## Calculation record: surface energy and mean nearest-neighbour distance of films with (010) faces

For 6 films with (010) faces, the surface energy and mean nearest-neighbour distance were calculated with PBEsol, using Quantum ESPRESSO, and are listed below.

```
crystal,crystal structure,film,surface energy (J/m²),mean nearest-neighbour distance (Å)
AuSn4(010),Ccce,11.8 Å,0.458,2.83
MgGeN2(010),Pna2_1,9.9 Å,1.798,1.88
Zn3CdO4(010),Cm,8.3 Å,0.889,1.95
TiSi(010),Pnma,7.3 Å,2.189,2.44
Zr2HfCN2(010),Imm2,4.6 Å,1.824,2.20
Li2FeCoO4(010),C2/m,5.6 Å,1.620,1.90
```

In the table, the surface energy of TiSi(010) (2.189 J/m²) is the highest, and that of AuSn4(010) (0.458 J/m²) the lowest. The table shows no clear relation between the surface energy and the mean nearest-neighbour distance.